Calculated values of the density, elastic constant C11 and longitudinal speed of sound are presented for 16 crystals of space group P4/mmm. The calculations were carried out with MACE at the MACE-MPA-0 level.

```json
[
  {"crystal": "CaCuO2", "density (g/cm³)": 4.654, "C11 (GPa)": 276, "longitudinal speed of sound (km/s)": 6.84},
  {"crystal": "Mg2HfTiO6", "density (g/cm³)": 4.899, "C11 (GPa)": 275, "longitudinal speed of sound (km/s)": 7.50},
  {"crystal": "Cs2AuSbI6", "density (g/cm³)": 4.926, "C11 (GPa)": 45, "longitudinal speed of sound (km/s)": 2.26},
  {"crystal": "NaTi2BiO6", "density (g/cm³)": 5.915, "C11 (GPa)": 287, "longitudinal speed of sound (km/s)": 6.93},
  {"crystal": "ZrVC2", "density (g/cm³)": 6.188, "C11 (GPa)": 431, "longitudinal speed of sound (km/s)": 8.49},
  {"crystal": "Zr2CN", "density (g/cm³)": 6.880, "C11 (GPa)": 496, "longitudinal speed of sound (km/s)": 8.49},
  {"crystal": "YBi2ClO4", "density (g/cm³)": 7.250, "C11 (GPa)": 162, "longitudinal speed of sound (km/s)": 3.77},
  {"crystal": "NaLaPb2O6", "density (g/cm³)": 7.283, "C11 (GPa)": 218, "longitudinal speed of sound (km/s)": 5.06},
  {"crystal": "Ba3ZrHf2O9", "density (g/cm³)": 7.384, "C11 (GPa)": 296, "longitudinal speed of sound (km/s)": 6.16},
  {"crystal": "EuHfSO2", "density (g/cm³)": 7.569, "C11 (GPa)": 275, "longitudinal speed of sound (km/s)": 4.72},
  {"crystal": "ZrHfSiB", "density (g/cm³)": 7.601, "C11 (GPa)": 242, "longitudinal speed of sound (km/s)": 5.63},
  {"crystal": "TaAl5CuW", "density (g/cm³)": 7.922, "C11 (GPa)": 203, "longitudinal speed of sound (km/s)": 5.80},
  {"crystal": "Co3Cu", "density (g/cm³)": 8.907, "C11 (GPa)": 309, "longitudinal speed of sound (km/s)": 5.73},
  {"crystal": "HfTaNb2C4", "density (g/cm³)": 10.601, "C11 (GPa)": 677, "longitudinal speed of sound (km/s)": 7.53},
  {"crystal": "CoNi6Pt", "density (g/cm³)": 10.832, "C11 (GPa)": 310, "longitudinal speed of sound (km/s)": 5.73},
  {"crystal": "TaAlW4Mo2", "density (g/cm³)": 14.716, "C11 (GPa)": 423, "longitudinal speed of sound (km/s)": 5.29}
]
```

For ZrVC2 and TaAlW4Mo2, the elastic constant C11 differs only slightly (431 GPa versus 423 GPa), while the longitudinal speed of sound differs clearly (8.49 km/s versus 5.29 km/s). A higher elastic constant C11 is, for the most part, accompanied by a higher longitudinal speed of sound. Comparing TaAlW4Mo2 with Mg2HfTiO6 illustrates a departure from the trend. With an elastic constant C11 of 423 GPa against 275 GPa, TaAlW4Mo2 might be expected to follow the pattern, yet its longitudinal speed of sound of 5.29 km/s is lower than the 7.50 km/s found for Mg2HfTiO6.